### Table of density of states near the Fermi level and defect formation energy: point defects in crystals that contain germanium

Here are the density of states near the Fermi level and defect formation energy of 11 point defects in crystals that contain germanium. None of these values is taken from experiment: each comes from my own PBE calculation in VASP 6.6.1.

| crystal | crystal structure | defect | DOS within 0.4 eV of the Fermi level (states/eV per atom) | defect formation energy (eV) |
|---|---|---|---|---|
| Si4Ge3C | P-43m | Si-on-C antisite, cell of 32 atoms | 0.06 | −1.79 |
| Ni4Si3Ge | Pm | Si-on-Ge antisite, cell of 32 atoms | 0.30 | −0.44 |
| Ti4Si3Ge | Cmmm | Ge-on-Si antisite (next to 2 Ge, 2 Si and 8 Ti), cell of 32 atoms | 0.65 | 0.15 |
| Si2GeC | P3m1 | H interstitial, cell of 37 atoms | 0.18 | 0.37 |
| Si2GeSnC2 | P3m1 | Ge-on-Si antisite (next to 4 C), cell of 24 atoms | 0.11 | 0.60 |
| Pt4Si3Ge3 | P-6m2 | Ge vacancy (7-fold site), cell of 29 atoms | 0.33 | 0.65 |
| CoNiGe2 | Pmn2_1 | Co vacancy, cell of 31 atoms | 0.43 | 1.04 |
| NiPd2IrGe2 | P2_1/m | Ir-on-Pd antisite (7-fold site), cell of 24 atoms | 0.48 | 1.13 |
| Ti2SiGe | Pmmm | Si-on-Ti antisite (site 2 of 2), cell of 32 atoms | 0.65 | 1.58 |
| Si3Ge3SnC | R3m | Ge vacancy (site 1 of 3), cell of 31 atoms | 0.19 | 2.76 |
| Si4GeC3 | P-43m | Ge interstitial, cell of 33 atoms | 0.10 | 2.91 |

Split into two groups, the table gives a mean density of states near the Fermi level of 0.13 states/eV per atom for the 5 crystals that contain carbon and 0.47 states/eV per atom for all others. Sorting the crystals by density of states near the Fermi level does not bring their defect formation energy into any recognisable order.